The table gives the minimum optical phonon frequency, volume per atom, effective electron mass and density of 16 crystals that contain oxygen, all of which I computed at the r2SCAN level using the unnamed code.

| crystal | min. optical phonon at Γ (cm⁻¹) | volume per atom (Å³) | electron mass (mₑ) | density (g/cm³) |
|---|---|---|---|---|
| LuYGa2O6 (Imm2) | −71 | 10.9 | 0.428 | 7.594 |
| Mg2ZrTiO6 (I4mm) | −155 | 13.5 | 0.526 | 3.490 |
| SiGeO4 (Cmmm) | 195 | 8.5 | 0.366 | 5.346 |
| ScAlSb2O6 (R3m) | 72 | 13.0 | 0.518 | 5.245 |
| ScAlGaBiO6 (R3) | 130 | 10.9 | 0.731 | 6.830 |
| BaCdSO (Cmcm) | −34 | 21.8 | 0.260 | 5.676 |
| ScInO3 (P6_3/mmc) | 72 | 12.8 | 0.358 | 5.390 |
| LiAlO2 (P4_12_12) | 126 | 10.4 | 0.485 | 2.634 |
| BeSO4 (F-43m) | −144 | 14.8 | 0.689 | 1.971 |
| CaZn5O6 (P3m1) | 28 | 12.6 | 0.244 | 5.068 |
| CaLa2SiO6 (R-3) | 85 | 12.4 | 3.140 | 5.929 |
| La2Ti2O7 (Fd-3m) | −97 | 12.9 | 0.944 | 5.689 |
| SrCd2O3 (Immm) | −126 | 14.9 | 0.234 | 6.681 |
| AgAuO (Cmme) | 27 | 17.7 | 0.492 | 10.045 |
| TlBiO3 (Pbcm) | −155 | 17.8 | 0.443 | 8.590 |
| LuAl2GaO6 (R3) | 150 | 9.9 | 0.381 | 6.622 |

As a rule, though not without exceptions, the crystals with a higher minimum optical phonon frequency are those whose volume per atom is smaller. Compare BaCdSO and Mg2ZrTiO6. The minimum optical phonon frequency of BaCdSO is higher (−34 cm⁻¹ against −155 cm⁻¹), but its volume per atom is larger (21.8 Å³ against 13.5 Å³), contrary to the tendency. ScAlSb2O6 is a further exception: its minimum optical phonon frequency is higher than that of LuYGa2O6 (72 cm⁻¹ against −71 cm⁻¹), yet its volume per atom is larger than that of LuYGa2O6 (13.0 Å³ against 10.9 Å³). The mean minimum optical phonon frequency is 120 cm⁻¹ for the 4 crystals that contain aluminium and −31 cm⁻¹ for those that do not.

Following common practice, I give imaginary phonon frequencies in the table as negative values, and each of them marks the structure as unstable in this form. Some of these crystals exist only on paper, and calculations like mine do not show whether all of them can be made.